Point defects in crystals that contain arsenic compared by maximum gap near the Fermi level, outward shift of the neighbours and maximum shift of a host atom

The table lists the maximum gap near the Fermi level, outward shift of the neighbours and maximum shift of a host atom of 8 point defects in crystals that contain arsenic. All values were calculated with r2SCAN in VASP 6.6.1.

| crystal | crystal structure | defect | max. gap near the Fermi level (eV) | mean outward shift of neighbours (Å) | max. shift of a host atom (Å) |
|---|---|---|---|---|---|
| Ga2InAs3 | Cm | Ga vacancy (site 1 of 4), cell of 23 atoms | 0.29 | −0.2 | 0.29 |
| AlInSbAs | R3m | Sb-on-Al antisite, cell of 28 atoms | 0.40 | 0.3 | 0.31 |
| Al4GaInAs6 | C222 | As vacancy (next to 2 Al, 1 Ga and 1 In), cell of 23 atoms | 0.44 | −0.2 | 0.96 |
| Ga2In4As3P3 | Cm | In vacancy (site 1 of 4), cell of 23 atoms | 0.50 | −0.1 | 0.47 |
| In4AsP3 | I-42m | As vacancy, cell of 31 atoms | 0.65 | −0.2 | 0.23 |
| BaZnAsF | P4/nmm | Ba vacancy, cell of 31 atoms | 0.69 | 0.3 | 0.25 |
| Al3SbAsP | P3m1 | As-on-P antisite, cell of 24 atoms | 0.73 | 0.1 | 0.06 |
| Al2AsP | P-4m2 | As-on-P antisite, cell of 32 atoms | 1.59 | 0.1 | 0.06 |

The mean maximum shift of a host atom is 0.57 Å for the 3 crystals that contain gallium. It is 0.18 Å for the remaining ones. Crystals with a larger maximum gap near the Fermi level mostly have a smaller maximum shift of a host atom. The tendency has exceptions. The As vacancy in Al4GaInAs6 has a larger maximum gap near the Fermi level than the Ga vacancy in Ga2InAs3, at 0.44 eV against 0.29 eV. Yet its maximum shift of a host atom is larger, at 0.96 Å against 0.29 Å.